**Calculated lattice parameter b and mean nearest-neighbour distance of crystals of space group Pmmm that contain copper**

We ran PET-MAD-S 1.6 calculations in UPET 0.3.1 for 14 crystals of space group Pmmm that contain copper and report their lattice parameter b and mean nearest-neighbour distance in the following table.

| crystal | b (Å) | mean nearest-neighbour distance (Å) |
|---|---|---|
| GaCdCu | 4.131 | 2.566 |
| GaNi2Cu2Ag3 | 3.999 | 2.591 |
| Ba2LaCu3O7 | 3.910 | 2.101 |
| InCuAgIr | 3.894 | 2.738 |
| Al3Co2CuW2 | 3.876 | 2.574 |
| Ba2YCu3O7 | 3.866 | 2.072 |
| Ti2AlCu | 3.864 | 2.676 |
| AlCuAgPt | 3.816 | 2.650 |
| Sr2InCu3O7 | 3.809 | 2.026 |
| CuPt3 | 3.768 | 2.708 |
| Cu3Pt | 3.596 | 2.543 |
| ZnTlCuSb2 | 3.590 | 2.758 |
| NiCu3 | 3.544 | 2.487 |
| ZnCu2Hg | 3.068 | 2.593 |

The lattice parameter b does not follow the mean nearest-neighbour distance in any clear way in this set. Of all entries, GaCdCu has the largest lattice parameter b (4.131 Å), while ZnCu2Hg has the smallest (3.068 Å).